The table lists the defect formation energy and gap between filled and empty levels of 12 point defects in crystals that contain sulfur, calculated with PBE+D3(BJ) in VASP.

| crystal | crystal structure | defect | defect formation energy (eV) | gap between filled and empty levels (eV) |
|---|---|---|---|---|
| NbS2Cl2 | C2/m | S vacancy (site 1 of 2), cell of 29 atoms | 0.84 | 1.2 |
| Mo2SeS3 | P3m1 | S-on-Se antisite, cell of 24 atoms | -0.56 | 0.7 |
| Sn4SeS7 | Cm | Sn vacancy (site 1 of 4), cell of 23 atoms | 3.42 | 0.7 |
| HfPtS4 | C2/m | Hf vacancy, cell of 35 atoms | 6.85 | 0.5 |
| Ga8Te3Se3S2 | Pm | S vacancy (site 1 of 2), cell of 31 atoms | 3.11 | 0.5 |
| ZrSnSeS3 | P3m1 | S vacancy (site 3 of 3), cell of 23 atoms | 1.83 | 0.5 |
| CrWSe2S2 | P3m1 | W-on-Cr antisite, cell of 24 atoms | -0.28 | 0.3 |
| WMo3Se3S5 | Cm | Se vacancy (site 2 of 3), cell of 23 atoms | 2.85 | 0.2 |
| Al4Se3S | P3m1 | Al interstitial, cell of 33 atoms | 1.99 | 0.0 |
| WMoS4 | P-6m2 | F interstitial, cell of 25 atoms | -0.13 | 0.0 |
| GaInS2 | P-6m2 | In vacancy, cell of 31 atoms | 2.66 | 0.0 |
| Mo2TeS3 | P3m1 | Cu interstitial, cell of 25 atoms | 1.08 | 0.0 |

The defect formation energy does not follow the gap between filled and empty levels in any clear way. The defect formation energy is highest for the Hf vacancy in HfPtS4 (6.85 eV) and lowest for the S-on-Se antisite in Mo2SeS3 (-0.56 eV). The energies below are for neutral defects, with the pure elements as the source and sink of exchanged atoms.